### Calculated defect formation energy and maximum shift of a host atom of point defects in crystals that contain tin

For 13 point defects in crystals that contain tin I calculated the defect formation energy and maximum shift of a host atom with SevenNet-0, using SevenNet, and the following table sets out the results.

```
crystal     crystal structure                                             defect  defect formation energy (eV)  max. shift of a host atom (Å)
SiGe5Sn2                 P3m1                   H interstitial, cell of 33 atoms                          0.69                          0.377
Si5Ge6Sn                 P3m1                   O interstitial, cell of 37 atoms                         -2.03                          0.583
Si2SnC3                  Imm2                 C-on-Si antisite, cell of 30 atoms                          4.06                          0.288
HfSn3O8                  Pmmm          O vacancy (site 1 of 4), cell of 23 atoms                          4.45                          0.300
ScAgSn                  P-62m                       Sc vacancy, cell of 26 atoms                          1.98                          0.736
Ag12Sn3Sb                Pmm2  Sn-on-Ag antisite (site 5 of 8), cell of 32 atoms                          0.34                          0.157
Si9Sn                     R3m  Sn-on-Si antisite (site 6 of 9), cell of 30 atoms                         -0.24                          0.198
SiSnC2                   P3m1         Sn vacancy (site 2 of 3), cell of 35 atoms                          4.89                          0.540
Si3GeSn2N8                 C2  Ge-on-Si antisite (site 1 of 2), cell of 28 atoms                          2.32                          0.113
SiGe7Sn2                   Cm         Ge vacancy (site 7 of 7), cell of 29 atoms                          1.44                          0.361
AuPdSn8                  C222         Sn vacancy (site 2 of 2), cell of 29 atoms                          0.36                          0.284
SnO2                 P4_2/nmc                   F interstitial, cell of 25 atoms                          0.42                          0.312
SiSn                     Imm2  Sn-on-Si antisite (site 2 of 3), cell of 30 atoms                          0.37                          0.225
```

I find the largest maximum shift of a host atom for the Sc vacancy in ScAgSn, at 0.736 Å, and the smallest for the Ge-on-Si antisite in Si3GeSn2N8, at 0.113 Å. Knowing the defect formation energy of a crystal in this table tells us little about its maximum shift of a host atom.

I treat all defects as neutral, with energies referred to atoms exchanged with the pure elements.